The table below lists work function and mean nearest-neighbour distance for 21 films with (110) faces. These are calculated values, obtained with PBEsol using VASP.

```
crystal          crystal structure                     film  work function (eV)  mean nearest-neighbour distance (Å)
ZrTiNbN3(110)                 I4mm                    8.8 Å               2.727                                2.105
Hf3AlN(110)                   Cmcm                    6.3 Å               3.580                                2.258
FeCoO2(110)                 P4/mmm                    6.3 Å               3.954                                2.065
SnS(110)                 rock salt                    6.1 Å               4.008                                2.779
Al(110)                        fcc                   17.0 Å               4.061                                2.810
GaBi(110)                        –  13 Å, Bi at the surface               4.123                                2.732
SnSe(110)                rock salt                    6.3 Å               4.219                                2.893
Zn2GaNi4Pb(110)                  –   8 Å, Pb at the surface               4.236                                2.439
In3Ag2(110)                      –  13 Å, Ag at the surface               4.261                                2.876
CoCuAg2(110)                  P4mm                    7.7 Å               4.466                                2.482
HfSi(110)                NiAs type                    9.7 Å               4.503                                2.649
InNi(110)                CsCl type                    8.8 Å               4.550                                2.630
Fe2Ni(110)                  I4/mmm                    6.9 Å               4.567                                2.420
MnNi(110)                CsCl type                   12.2 Å               4.694                                2.445
AlNi(110)                CsCl type                    6.1 Å               4.801                                2.434
AlRu(110)                CsCl type                   10.5 Å               4.811                                2.564
AlGaNi2(110)               Heusler                    4.1 Å               4.855                                2.466
CoSi(110)                CsCl type                   11.7 Å               4.922                                2.330
AlGaCo2(110)                     –   8 Å, Ga at the surface               4.958                                2.419
NiRuSi2(110)                P4/mmm                    4.1 Å               5.035                                2.402
Au(110)                        bcc                    6.9 Å               5.306                                2.803
```

Comparing the work function with the mean nearest-neighbour distance across the table, no obvious trend shows up. Compare FeCoO2(110) with SnS(110): the work function is 3.954 eV versus 4.008 eV, nearly equal, but the mean nearest-neighbour distance is 2.065 Å versus 2.779 Å.